## Crystals of two elements, with calculated density of states near the Fermi level and Fermi velocity

Calculations with LDA in Elk gave the density of states near the Fermi level and Fermi velocity of 11 crystals of two elements, which are collected in the table. The structures used were those relaxed previously with PBE+D3(BJ), a separate method. The column for mean atomic mass is obtained from the formula of each crystal and not from the calculations.

```
crystal	mean atomic mass (u)	DOS within 0.2 eV of the Fermi level (states/eV per atom)	mean Fermi velocity (×10⁵ m/s)
InSe (rock salt)	96.9	0.5	8.649
GaSe (zinc blende)	74.3	0.8	4.123
GaSe (rock salt)	74.3	0.4	10.190
CuCl2 (fluorite)	44.8	1.5	1.814
TiBr2 (CdI2 type)	69.2	0.8	2.444
Ca2N (R-3m)	31.4	0.3	4.354
CuSe (P4/nmm)	71.3	0.7	4.796
PdP2 (I4/mmm)	56.1	0.5	5.500
BP (WC type)	20.9	0.3	15.089
ZnSe (rock salt)	72.2	0.3	5.176
PtTe (R-3m)	161.3	0.5	7.979
```

The data indicate that a lower Fermi velocity is usually found alongside a higher density of states near the Fermi level. Compared with Ca2N, InSe has a higher density of states near the Fermi level, 0.5 states/eV per atom against 0.3 states/eV per atom. Its Fermi velocity, however, is higher: 8.649 ×10⁵ m/s against 4.354 ×10⁵ m/s. Another exception is found for GaSe (rock salt) and ZnSe. Although GaSe (rock salt) has the higher density of states near the Fermi level (0.4 states/eV per atom, against 0.3 states/eV per atom for ZnSe), its Fermi velocity of 10.190 ×10⁵ m/s is higher than that of ZnSe, which is 5.176 ×10⁵ m/s. Of all entries, BP has the highest Fermi velocity (15.089 ×10⁵ m/s) and CuCl2 the lowest (1.814 ×10⁵ m/s).